Computed minimum direct gap, elastic constant C33, bulk modulus and Young's modulus of crystals of two elements

In SIESTA, we ran PBEsol+D3(BJ) calculations on 9 crystals of two elements. The table holds the resulting minimum direct gap, elastic constant C33, bulk modulus and Young's modulus.

| crystal | structure | minimum direct gap (eV) | C33 (GPa) | bulk modulus (GPa) | Young's modulus (GPa) |
|---|---|---|---|---|---|
| CdTe | wurtzite | 0.9 | 73 | 46.11 | 32.25 |
| GaP | wurtzite | 1.4 | 188 | 86.26 | 128.25 |
| GaN | wurtzite | 2.0 | 373 | 183.89 | 255.92 |
| GeO2 | rutile | 1.1 | 498 | 212.14 | 178.11 |
| Al2O3 | R-3c | 6.1 | 466 | 242.75 | 390.64 |
| ZnTe | wurtzite | 1.5 | 97 | 54.27 | 53.24 |
| In2O3 | R-3c | 1.1 | 192 | 160.04 | 161.91 |
| InSe | R3m | 0.3 | 50 | 34.55 | 44.65 |
| SiC | wurtzite | 3.9 | 556 | 224.51 | 435.86 |

The highest bulk modulus in the table belongs to Al2O3 and the lowest bulk modulus to InSe. As a tendency, a crystal with a higher bulk modulus also has a higher Young's modulus. CdTe and InSe go against this tendency. The bulk modulus is 46.11 GPa for CdTe and 34.55 GPa for InSe, so it is higher for CdTe, but the Young's modulus of CdTe is lower: 32.25 GPa compared with 44.65 GPa. On average, the bulk modulus is 204.98 GPa for the 3 crystals that contain oxygen. For the remaining crystals it is 104.93 GPa.